## Calculated band gap and formation energy for crystals of space group Cm

The following table covers 8 crystals of space group Cm. It shows their calculated band gap and formation energy, obtained with PBE in GPAW. The mean atomic mass follows from the formula alone. No calculation of the crystal is needed for it.

```
crystal,mean atomic mass (u),band gap (eV),formation energy (eV/atom)
Ga3SbTe5Se,104.79,0.00,-0.205
Cd6Se5S,91.78,0.60,-0.631
Si2Ge3Sn,65.46,0.00,0.068
HfNb5C5,63.92,0.00,-0.764
Si8GeSn6C,63.85,0.00,0.304
Y4S5O,53.19,1.92,-2.310
ScInS3,51.19,1.11,-1.183
Al4SbP3,40.33,0.76,-0.471
```

- It helps to look at a subset. Among the crystals, 3 contain sulfur. Their mean band gap is 1.21 eV, against 0.15 eV for the remaining ones.
- Most crystals with a larger band gap have a lower formation energy. This is a tendency, not a strict rule.
- Al4SbP3 and HfNb5C5 go against this tendency. Al4SbP3 has the larger band gap of the two (0.76 eV and 0.00 eV), but its formation energy of -0.471 eV/atom is higher than that of HfNb5C5, which is -0.764 eV/atom.